We calculated the mean nearest-neighbour distance and density of 20 crystals that contain rhodium. The method was CHGNet 0.3.0, and the runs were done in the chgnet package. One column is different. The mean atomic mass comes from the formula, not from the calculations.

```
crystal,structure,mean atomic mass (u),mean nearest-neighbour distance (Å),density (g/cm³)
RhPb,P6/mmm,155,2.83,11.85
InRh,CsCl type,109,2.81,10.57
RhBi,NiAs type,156,2.80,12.03
PtRh,R-3m,149,2.76,16.51
PtRh,P4/mmm,149,2.76,16.56
Pt2Rh,CdI2 type,164,2.76,17.90
TiRh2W,P4/mmm,109,2.73,12.08
Rh3Mo,P6_3/mmc,101,2.71,11.61
TiRh,CsCl type,75,2.69,8.33
Rh3Te4,C2/m,117,2.67,8.60
Rh3Ru7,P-6m2,102,2.66,12.03
RhRu7,Amm2,101,2.64,12.03
LiRh,WC type,55,2.64,6.80
Ti2Co3Rh3,P-4m2,73,2.59,9.16
CoRh,P4/mmm,81,2.53,10.65
LuRh3B2,P6/mmm,84,2.35,10.65
NdRh3B,Pm-3m,93,2.31,9.93
Co2NiRhP2,P-62m,57,2.28,8.10
Sr2RhO4,I4/mmm,49,2.14,5.72
CuRh2O4,spinel,48,2.04,6.91
```

- Now compare the mean atomic mass with the mean nearest-neighbour distance. Crystals whose mean atomic mass is higher mostly have a larger mean nearest-neighbour distance too. This is a tendency, not a strict rule.
- Compare NdRh3B with LiRh. The mean atomic mass is 93 u for NdRh3B and 55 u for LiRh. The mean nearest-neighbour distance is 2.31 Å for NdRh3B and 2.64 Å for LiRh. So here the trend breaks, since the mean nearest-neighbour distance of NdRh3B is smaller.
- Likewise for RhRu7 compared with TiRh. The higher mean atomic mass belongs to RhRu7, with 101 u against 75 u. Its mean nearest-neighbour distance should then follow the tendency. Instead it is smaller, with 2.64 Å against 2.69 Å for TiRh.
- RhPb has the largest mean nearest-neighbour distance here, 2.83 Å. CuRh2O4 has the smallest, 2.04 Å.